Crystals of space group Imm2 that contain arsenic: calculated band gaps

For 6 crystals of space group Imm2 that contain arsenic, the band gaps were calculated with PBE+D3 using Quantum ESPRESSO, and the results are collected in the table below. Before these calculations, all structures had been relaxed with PBE. The mean atomic mass is derived from the formula alone and is included for reference.

| crystal | band gap (eV) | mean atomic mass (u) |
|---|---|---|
| Ga3Sb2As | 0.000 | 87.9 |
| Al2Ga2InAs5 | 0.413 | 68.3 |
| AlGaInAs3 | 0.265 | 72.7 |
| In3Sb2As | 0.000 | 110.5 |
| AlGa2As3 | 0.621 | 65.2 |
| Al3Sb2As | 0.998 | 66.6 |

As a rule, though not in every case, the band gap is smaller where the mean atomic mass is higher. For Al3Sb2As and AlGa2As3 the pattern is reversed: Al3Sb2As has the higher mean atomic mass (66.6 u vs 65.2 u) but the larger band gap (0.998 eV vs 0.621 eV).